### Table of density of states near the Fermi level and Fermi velocity for crystals that contain gold

Using Quantum ESPRESSO 7.5 and AM05, we calculated the density of states near the Fermi level and Fermi velocity for 9 crystals that contain gold, and the table shows the results. The structures themselves were not relaxed in these calculations. That step had been done earlier with r2SCAN.

```
crystal   structure  DOS within 0.2 eV of the Fermi level (states/eV per atom)  mean Fermi velocity (×10⁵ m/s)
TiAu         P4/nmm                                                      0.523                            3.96
CuAuO2         R-3m                                                      0.480                            3.32
AuSn         P2_1/m                                                      0.410                           10.14
AuSn           Cmcm                                                      0.445                           10.43
TaAu         P4/nmm                                                      1.021                            2.87
ZrAu         P4/nmm                                                      0.540                            4.69
AuSn      NiAs type                                                      0.327                           11.45
AuSn      CsCl type                                                      0.428                           12.22
GaAuTeSe       P4mm                                                      0.461                            6.79
```

- Here Fermi velocity and density of states near the Fermi level pull in opposite directions. Where the Fermi velocity is higher, the density of states near the Fermi level is usually lower.
- The trend does not hold for ZrAu and CuAuO2. With 4.69 ×10⁵ m/s against 3.32 ×10⁵ m/s, ZrAu is the one whose Fermi velocity is higher, but its density of states near the Fermi level is higher (0.540 states/eV per atom against 0.480 states/eV per atom).
- No crystal in the table exceeds the density of states near the Fermi level of TaAu, at 1.021 states/eV per atom, and none falls below that of AuSn (NiAs type), at 0.327 states/eV per atom.
- On average, the density of states near the Fermi level is 0.402 states/eV per atom for the 4 crystals that contain tin and 0.605 states/eV per atom for the others.